Calculations with r2SCAN, run in VASP, supplied the effective electron mass and lattice parameter a of the 6 crystals of space group P31m that contain antimony collected in the table below. Unlike the other columns, the mean atomic mass needs no calculation of this kind, since it comes straight from the formula.

| crystal | electron mass (mₑ) | a (Å) | mean atomic mass (u) |
|---|---|---|---|
| Ca6Sb3Br2Cl | 0.4 | 8.076 | 67 |
| Al3B3SbP2N3 | 0.3 | 5.599 | 28 |
| Al3Ga3Sb2As3P | 0.3 | 7.069 | 66 |
| Al3Ga3SbAs3P2 | 0.3 | 6.930 | 58 |
| Al2GaIn3Sb6 | 0.1 | 7.759 | 100 |
| Ga6SbAs5 | 0.1 | 7.012 | 76 |

Of all the crystals listed, Ca6Sb3Br2Cl has the largest lattice parameter a, namely 8.076 Å, and Al3B3SbP2N3 the smallest, namely 5.599 Å. As a rule, crystals with a larger lattice parameter a here also have a higher mean atomic mass, though the pattern is not without exceptions.

The comparison between Ca6Sb3Br2Cl and Al2GaIn3Sb6 breaks the pattern. The lattice parameter a is 8.076 Å for Ca6Sb3Br2Cl and 7.759 Å for Al2GaIn3Sb6, but the mean atomic mass of Ca6Sb3Br2Cl, 67 u, is lower than the 100 u found for Al2GaIn3Sb6. A mean lattice parameter a of 6.533 Å for the 3 crystals that contain phosphorus stands against 7.616 Å for all the others.